Calculated distance to the site's neighbours, change in volume per atom and substitution energy are given for 11 point defects in crystals that contain tin, using SevenNet-0 as implemented in SevenNet 0.13.0.

```
crystal     crystal structure                      defect  mean distance to neighbours (Å)  change in volume (%)  substitution energy (eV)
CsRbSnI6                F-43m  Fe-doped, cell of 36 atoms                           2.6688                  −1.8                     1.408
Zn2GeSnO6                  R3   N-doped, cell of 40 atoms                           2.0368                   0.3                     4.096
Mg2SnPb3S6               P3m1  Cl-doped, cell of 36 atoms                           3.1166                   1.2                    −0.718
Ge5Sn3                     R3  Al-doped, cell of 32 atoms                           2.6111                  −0.4                    −0.027
ZnSnP2                  I-42d  Pt-doped, cell of 40 atoms                           2.3450                  −1.7                    −0.023
SnO2                     Pa-3  Te-doped, cell of 24 atoms                           2.1745                   1.8                     2.373
Mg6AlSn                 P-6m2  Cd-doped, cell of 24 atoms                           3.1394                  −0.1                    −0.011
BaSnO3       cubic perovskite   K-doped, cell of 40 atoms                           3.0140                  −0.4                     3.773
Zn2GeSnAs4                I-4  In-doped, cell of 40 atoms                           2.6495                  −0.1                     0.040
Si3GeSnC3                P3m1  In-doped, cell of 32 atoms                           2.8641                   1.1                     0.230
ZrSnTe                 P4/nmm  Pb-doped, cell of 24 atoms                           3.2656                   3.4                     2.168
```

We see no systematic dependence of distance to the site's neighbours on change in volume per atom here. Changes in volume per atom range from −1.8 % for Fe-doped CsRbSnI6 to 3.4 % for Pb-doped ZrSnTe. Here the defects carry no charge, and their energies assume atoms are exchanged with the pure elements.